### Density and mean nearest-neighbour distance for crystals that contain zirconium

Calculations with r2SCAN in the unnamed plane-wave code provided the density and mean nearest-neighbour distance for the 12 crystals that contain zirconium in the following table. Unlike the other columns, the mean atomic mass follows from the formula alone and was not calculated.

| crystal | structure | mean atomic mass (u) | density (g/cm³) | mean nearest-neighbour distance (Å) |
|---|---|---|---|---|
| ZrPb2 | P2_1/m | 168.5 | 11.01 | 3.08 |
| Mg2ZrTi3O10 | Cm | 27.7 | 3.87 | 1.92 |
| ZrSn3O8 | P2 | 47.9 | 6.61 | 2.04 |
| ZrTiMo2N4 | P4mm | 48.4 | 7.69 | 2.17 |
| ZrHfN2 | P4/nmm | 74.4 | 10.45 | 2.25 |
| ZrWN2 | P-3m1 | 75.8 | 11.39 | 2.22 |
| Zr4AlN3 | P6_3/mmc | 54.2 | 6.34 | 2.36 |
| ZrBi | P6_3/mmc | 150.1 | 9.30 | 2.97 |
| Zr6ZnSb2 | P-62m | 95.1 | 7.20 | 2.87 |
| Zr3TiO8 | I-42m | 37.5 | 5.61 | 1.98 |
| Zr3GeO8 | I4/mmm | 39.5 | 6.22 | 2.13 |
| ZrSiGe | F222 | 64.0 | 6.13 | 2.69 |

Crystals with a higher density mostly have a higher mean atomic mass as well. For ZrSn3O8 and ZrSiGe, the tendency is reversed. Although ZrSn3O8 has the higher density (6.61 g/cm³ against 6.13 g/cm³), its mean atomic mass of 47.9 u is lower than that of ZrSiGe, 64.0 u. More room per atom explains the result: ZrSiGe has 17.3 Å³ per atom and ZrSn3O8 only 12.0 Å³, so ZrSiGe is the less dense crystal despite its heavier atoms.